The following table holds the maximum gap near the Fermi level and defect formation energy of 10 point defects in crystals that contain zinc. Each value was obtained from an r2SCAN calculation in VASP.

| crystal | crystal structure | defect | max. gap near the Fermi level (eV) | defect formation energy (eV) |
|---|---|---|---|---|
| Mg2ZnHgO4 | Amm2 | Zn-on-Hg antisite, cell of 32 atoms | 1.3 | −3.0 |
| ZnGeN2 | R3m | N vacancy (next to 3 Ge and 1 Zn), cell of 27 atoms | 0.7 | 2.9 |
| ZnHgSeS | R3m | S vacancy, cell of 27 atoms | 0.7 | 1.8 |
| MgZn2O3 | R3 | O vacancy (site 1 of 4), cell of 23 atoms | 2.0 | 4.8 |
| ZnCdO2 | R3m | Zn interstitial, cell of 29 atoms | 0.2 | 1.1 |
| Zn5CdTe6 | Cm | Te vacancy (site 5 of 6), cell of 23 atoms | 1.4 | 3.0 |
| ZnGaAgSe3 | Cm | Zn-on-Ga antisite, cell of 36 atoms | 0.7 | 0.3 |
| Mg2ZnCdO4 | Cm | Zn vacancy, cell of 31 atoms | 1.5 | 6.2 |
| MgZnO2 | P3m1 | Zn vacancy (site 3 of 3), cell of 47 atoms | 3.1 | 5.4 |
| ZnSnAsP | Cc | P vacancy, cell of 31 atoms | 0.3 | 1.9 |

Among these crystals, the Zn vacancy in Mg2ZnCdO4 reaches the highest defect formation energy. The crystal with the lowest defect formation energy is the Zn-on-Hg antisite in Mg2ZnHgO4. The maximum gap near the Fermi level and the defect formation energy mostly rise together in this table. One exception is the Zn-on-Hg antisite in Mg2ZnHgO4. Its maximum gap near the Fermi level of 1.3 eV exceeds the 0.3 eV of the P vacancy in ZnSnAsP, but its defect formation energy (−3.0 eV) is lower than that of the P vacancy in ZnSnAsP (1.9 eV). The defects are taken as neutral. Any atom added or removed is exchanged with its pure element.